For each of 9 crystals of three elements the table gives density of states near the Fermi level, formation energy and volume per atom from r2SCAN calculations run in VASP.

```
crystal,DOS within 0.2 eV of the Fermi level (states/eV per atom),formation energy (eV/atom),volume per atom (Å³)
NiAgSn8 (C222),0.39,0.068,24.2
InAu3Sb2 (I4/mmm),0.39,-0.108,23.2
NiMoGe4 (R-3m),0.39,0.112,16.4
HfTiSi2 (P2_1/m),0.25,-0.807,15.9
AlCuRu2 (Heusler),1.17,-0.103,13.0
Zr5C2N3 (R-3m),0.24,-1.670,12.5
Ta3W3N4 (P4mm),0.27,-0.759,11.7
HfTi3C4 (Pmmm),0.25,-0.193,11.3
Ti3CN2 (Immm),0.35,-1.703,9.7
```

- The highest density of states near the Fermi level belongs to AlCuRu2, at 1.17 states/eV per atom, and the lowest density of states near the Fermi level to Zr5C2N3, at 0.24 states/eV per atom.
- On the whole, the formation energy is higher for crystals whose density of states near the Fermi level is higher.
- An exception: Ti3CN2 has a higher density of states near the Fermi level than HfTi3C4 (0.35 states/eV per atom against 0.25 states/eV per atom), yet its formation energy is lower (-1.703 eV/atom against -0.193 eV/atom).
- Likewise, AlCuRu2 has a higher density of states near the Fermi level than NiMoGe4 (1.17 states/eV per atom vs. 0.39 states/eV per atom), while its formation energy is lower (-0.103 eV/atom vs. 0.112 eV/atom).